# Crystals of four elements: formation energy, maximum atomic spin moment and band gap on the k-point mesh

The table lists the formation energy, maximum atomic spin moment and band gap on the k-point mesh of 10 crystals of four elements, calculated with PBE+U in VASP 6.6.1. Gaps under 0.1 eV are given as zero. Unlike the other columns, the mean atomic mass needs no calculation and follows from the formula.

| crystal | structure | formation energy (eV/atom) | max. spin moment of an atom (μB) | gap on the k-point mesh (eV) | mean atomic mass (u) |
|---|---|---|---|---|---|
| Li4TiFe3O8 | C2/m | −2.26 | 4.27 | 0.96 | 23 |
| Na4MnCu3F12 | Im-3m | −2.43 | 4.45 | 0.00 | 28 |
| Mg2ZnFe9O16 | C222 | −1.91 | 4.30 | 1.79 | 31 |
| CsRbVF5 | Cmcm | −3.13 | 1.89 | 2.53 | 46 |
| Ba2CoSO6 | C2 | −2.16 | 2.66 | 2.01 | 46 |
| Ba3LuV4O12 | R-3m | −2.91 | 1.79 | 1.22 | 49 |
| MnMoBiO6 | C2 | −1.88 | 3.93 | 0.44 | 51 |
| SrLa2MnO5 | I4/mcm | −3.19 | 4.44 | 2.73 | 56 |
| Ba4TaFeO8 | Cmmm | −3.04 | 4.29 | 2.28 | 65 |
| Eu2Ga10AgSi2 | P4/nbm | −0.23 | 6.73 | 0.00 | 78 |

Crystals with a larger band gap on the k-point mesh mostly have a lower formation energy. An exception appears with Mg2ZnFe9O16, whose band gap on the k-point mesh of 1.79 eV exceeds that of Na4MnCu3F12 (0.00 eV). Its formation energy, −1.91 eV/atom, is nevertheless higher than that of Na4MnCu3F12, −2.43 eV/atom. Ba2CoSO6 and Ba3LuV4O12 also go against the trend: Ba2CoSO6 has the larger band gap on the k-point mesh (2.01 eV against 1.22 eV), yet its formation energy is higher than that of Ba3LuV4O12 (−2.16 eV/atom against −2.91 eV/atom).